This brief covers 11 crystals of space group Pm-3m that contain aluminium. The elastic constant C11, bulk modulus, Young's modulus and transverse speed of sound in the table come from my MACE-MPA-0 calculations in MACE 0.3.16.

| crystal | C11 (GPa) | bulk modulus (GPa) | Young's modulus (GPa) | transverse speed of sound (km/s) |
|---|---|---|---|---|
| Nb15Al | 234.9 | 163.78 | 53.9 | 1.5 |
| La3AlN | 113.5 | 64.36 | 88.1 | 2.4 |
| AlNi3C | 333.5 | 185.14 | 179.8 | 3.2 |
| Y3AlO | 140.6 | 73.68 | 128.8 | 3.3 |
| Cr3AlN | 368.5 | 217.42 | 192.5 | 3.5 |
| AlCo3C | 419.0 | 217.02 | 259.6 | 3.8 |
| Mn3AlC | 299.2 | 164.63 | 245.3 | 4.0 |
| AlFe3C | 400.7 | 215.13 | 300.0 | 4.3 |
| Sc3AlO | 157.4 | 90.53 | 154.1 | 4.3 |
| Ti3AlC | 280.7 | 157.51 | 220.8 | 4.5 |
| Sc3AlN | 190.2 | 104.85 | 191.0 | 4.8 |

AlFe3C has the highest Young's modulus here (300.0 GPa), while Nb15Al has the lowest (53.9 GPa). Crystals with a higher elastic constant C11 mostly have a higher Young's modulus as well, though not in every case.

Compare Nb15Al with Y3AlO: Nb15Al has the higher elastic constant C11 (234.9 GPa versus 140.6 GPa), but a Young's modulus (53.9 GPa) that is lower than that of Y3AlO (128.8 GPa). For the 5 entries that contain carbon, the mean Young's modulus comes to 241.1 GPa. For the others it is 134.7 GPa.